## Crystals that contain sulfur: mean nearest-neighbour distance and net spin moment per atom

For 7 crystals that contain sulfur, we calculated the mean nearest-neighbour distance and net spin moment per atom with PBEsol as implemented in VASP. Unlike the other columns, the mean atomic mass was not calculated but taken from the formula.

| crystal | structure | mean atomic mass (u) | mean nearest-neighbour distance (Å) | net moment per atom (μB) |
|---|---|---|---|---|
| MgCr4S6 | R-3 | 39 | 2.3517 | 0.01 |
| Ga2NiSe2S2 | C2 | 60 | 2.2681 | 0.27 |
| VAlS3 | R32 | 35 | 2.3787 | 0.40 |
| MnCoS | P-43m | 49 | 2.2962 | 1.17 |
| MnS | Cmc2_1 | 43 | 2.3155 | 0.00 |
| FeCu2SnS4 | Fmm2 | 54 | 2.2787 | 0.00 |
| EuVSO2 | P4/mmm | 53 | 2.1633 | 1.45 |

In most cases, the crystals with the higher mean atomic mass have the smaller mean nearest-neighbour distance. Ga2NiSe2S2 and EuVSO2 run against this tendency. Ga2NiSe2S2 has the higher mean atomic mass of the two (60 u against 53 u), yet its mean nearest-neighbour distance is larger (2.2681 Å against 2.1633 Å). Across the table, the mean nearest-neighbour distance spans from 2.1633 Å for EuVSO2 up to 2.3787 Å for VAlS3.